**Films with (001) faces: mean nearest-neighbour distance and band gap**

The table lists mean nearest-neighbour distance and band gap for 9 films with (001) faces, calculated with r2SCAN in GPAW.

| crystal | crystal structure | film | mean nearest-neighbour distance (Å) | band gap (eV) |
|---|---|---|---|---|
| MgC2(001) | I4/mmm | 8.4 Å | 1.57 | 2.966 |
| ZnS(001) | P4_2/mnm | 11.4 Å | 2.26 | 2.983 |
| AlAs(001) | Pa-3 | 10.4 Å | 2.40 | 1.652 |
| RuAs(001) | Pnma | 9.5 Å | 2.44 | 0.000 |
| Ti(001) | fcc | 10.3 Å | 2.80 | 0.000 |
| Au(001) | fcc | 8.3 Å | 2.91 | 0.000 |
| CaSe(001) | rock salt | 8.8 Å | 2.93 | 2.749 |
| Zr(001) | fcc | 4.5 Å | 3.02 | 0.000 |
| NaI(001) | rock salt | 12.8 Å | 3.19 | 4.542 |

Mean nearest-neighbour distance and band gap are not clearly related here. Au(001) and CaSe(001) differ little in mean nearest-neighbour distance, 2.91 Å against 2.93 Å, yet clearly in band gap, 0.000 eV against 2.749 eV.